Here are 12 crystals that contain vanadium, with their mean nearest-neighbour distance, density of states near the Fermi level and density as calculated with PBE using SIESTA.

```json
[
  {"crystal": "V2O5 (I4/mmm)", "mean nearest-neighbour distance (Å)": 1.79, "DOS within 0.2 eV of the Fermi level (states/eV per atom)": 0.30, "density (g/cm³)": 2.77},
  {"crystal": "V6BiSb (P-6m2)", "mean nearest-neighbour distance (Å)": 2.58, "DOS within 0.2 eV of the Fermi level (states/eV per atom)": 0.90, "density (g/cm³)": 8.10},
  {"crystal": "NbV (CsCl type)", "mean nearest-neighbour distance (Å)": 2.75, "DOS within 0.2 eV of the Fermi level (states/eV per atom)": 1.85, "density (g/cm³)": 7.48},
  {"crystal": "V2ZnAl (P4/mmm)", "mean nearest-neighbour distance (Å)": 2.62, "DOS within 0.2 eV of the Fermi level (states/eV per atom)": 0.73, "density (g/cm³)": 5.76},
  {"crystal": "Ta2V3Mo3 (Pmm2)", "mean nearest-neighbour distance (Å)": 2.66, "DOS within 0.2 eV of the Fermi level (states/eV per atom)": 1.05, "density (g/cm³)": 10.68},
  {"crystal": "VWO4 (Cmmm)", "mean nearest-neighbour distance (Å)": 1.97, "DOS within 0.2 eV of the Fermi level (states/eV per atom)": 0.43, "density (g/cm³)": 7.65},
  {"crystal": "ScVSi2 (Pmc2_1)", "mean nearest-neighbour distance (Å)": 2.50, "DOS within 0.2 eV of the Fermi level (states/eV per atom)": 0.38, "density (g/cm³)": 4.07},
  {"crystal": "V3Al (Pm-3n)", "mean nearest-neighbour distance (Å)": 2.48, "DOS within 0.2 eV of the Fermi level (states/eV per atom)": 1.95, "density (g/cm³)": 5.34},
  {"crystal": "VW2N3 (P-6m2)", "mean nearest-neighbour distance (Å)": 2.15, "DOS within 0.2 eV of the Fermi level (states/eV per atom)": 0.50, "density (g/cm³)": 12.88},
  {"crystal": "Ti2V3Mo3 (Pmm2)", "mean nearest-neighbour distance (Å)": 2.62, "DOS within 0.2 eV of the Fermi level (states/eV per atom)": 1.23, "density (g/cm³)": 7.33},
  {"crystal": "NbVBC (R3m)", "mean nearest-neighbour distance (Å)": 2.16, "DOS within 0.2 eV of the Fermi level (states/eV per atom)": 0.49, "density (g/cm³)": 6.50},
  {"crystal": "VMoC (I-4m2)", "mean nearest-neighbour distance (Å)": 2.02, "DOS within 0.2 eV of the Fermi level (states/eV per atom)": 0.74, "density (g/cm³)": 7.32}
]
```

V3Al tops the list for density of states near the Fermi level with 1.95 states/eV per atom, while V2O5 comes last with 0.30 states/eV per atom. By and large, the larger the mean nearest-neighbour distance, the higher the density of states near the Fermi level. ScVSi2 and VMoC go against this tendency. ScVSi2 has the larger mean nearest-neighbour distance (2.50 Å against 2.02 Å), yet its density of states near the Fermi level is lower than that of VMoC: 0.38 states/eV per atom compared with 0.74 states/eV per atom.